**Densities computed for crystals of two elements**

We calculated the densities of 14 crystals of two elements with RPBE+D3(BJ), using VASP 6.6.1, and the results are collected in the following table. The mean atomic mass is not a calculated quantity but follows directly from the chemical formula.

```
crystal,structure,mean atomic mass (u),density (g/cm³)
HfC,rock salt,95,14.07
PbF2,fluorite,82,8.17
HfO2,Pca2_1,70,11.31
Nb2N,P-3m1,67,9.34
CdO,rock salt,64,8.75
WO3,P4/nmm,58,6.78
SnO2,Pa-3,50,7.77
ZnS,P6_3mc,49,4.46
Cu2O,Pn-3m,48,6.82
Si3N4,P-43m,20,3.57
SiO2,I4/mmm,20,1.89
MgB2,P6/mmm,15,3.02
LiF,CsCl type,13,3.03
BN,P6_3/mmc,12,2.50
```

The mean atomic mass tends to be higher where the density is higher, although the trend is not strict. Not all crystals follow this pattern. The density is higher for LiF (3.03 g/cm³) than for SiO2 (1.89 g/cm³), whereas the mean atomic mass of LiF (13 u) is lower than that of SiO2 (20 u). Although the atoms of SiO2 are heavier, it is the less dense of the two because they take up more room, with a volume per atom of 17.6 Å³ against 7.1 Å³ for LiF. Since density is the mean atomic mass divided by the volume per atom, this accounts for the difference entirely. Of all entries, HfC shows the highest density, 14.07 g/cm³, and SiO2 the lowest, 1.89 g/cm³.